Table of longitudinal speed of sound, effective electron mass, lattice parameter a and transverse speed of sound for crystals of space group Pmm2 that contain selenium

We calculate the longitudinal speed of sound, effective electron mass, lattice parameter a and transverse speed of sound of 13 crystals of space group Pmm2 that contain selenium with PBEsol in VASP, and the table below gives the results.

\begin{tabular}{lrrrr}
\hline
crystal & longitudinal speed of sound (km/s) & electron mass (mₑ) & a (Å) & transverse speed of sound (km/s) \\
\hline
Be3HgSe2S2 & 5.0 & 0.25 & 3.628 & 2.783 \\
Mg3CdSeS3 & 5.0 & 0.22 & 4.079 & 2.346 \\
BeCdSeS & 4.8 & 0.18 & 3.750 & 2.488 \\
Mg3HgSe2S2 & 4.2 & 0.18 & 4.158 & 1.956 \\
MgZnTeSe & 4.0 & 0.13 & 4.215 & 1.988 \\
Be2Cd4Te5Se & 3.6 & 0.12 & 4.289 & 1.825 \\
MgZn5Se6 & 4.4 & 0.11 & 4.019 & 2.276 \\
Mg2Cd4Te5Se & 3.4 & 0.10 & 4.540 & 1.612 \\
Zn4Te3Se & 3.9 & 0.08 & 4.222 & 2.094 \\
Zn3HgSe2S2 & 4.2 & 0.08 & 3.949 & 2.100 \\
Zn3CdTe3Se & 3.7 & 0.08 & 4.300 & 1.947 \\
ZnCdTeSe & 3.7 & 0.06 & 4.258 & 1.825 \\
Cd4Te3Se & 3.3 & 0.05 & 4.525 & 1.582 \\
\hline
\end{tabular}

- Crystals with a larger lattice parameter a mostly have a lower transverse speed of sound.
- Mg3CdSeS3 and Zn3HgSe2S2 go against this tendency: Mg3CdSeS3 has the larger lattice parameter a (4.079 Å against 3.949 Å), yet its transverse speed of sound is higher, 2.346 km/s against 2.100 km/s.
- The lattice parameter a ranges from 3.628 Å for Be3HgSe2S2 to 4.540 Å for Mg2Cd4Te5Se.
- The 7 crystals that contain tellurium have a mean lattice parameter a of 4.336 Å, the others one of 3.930 Å.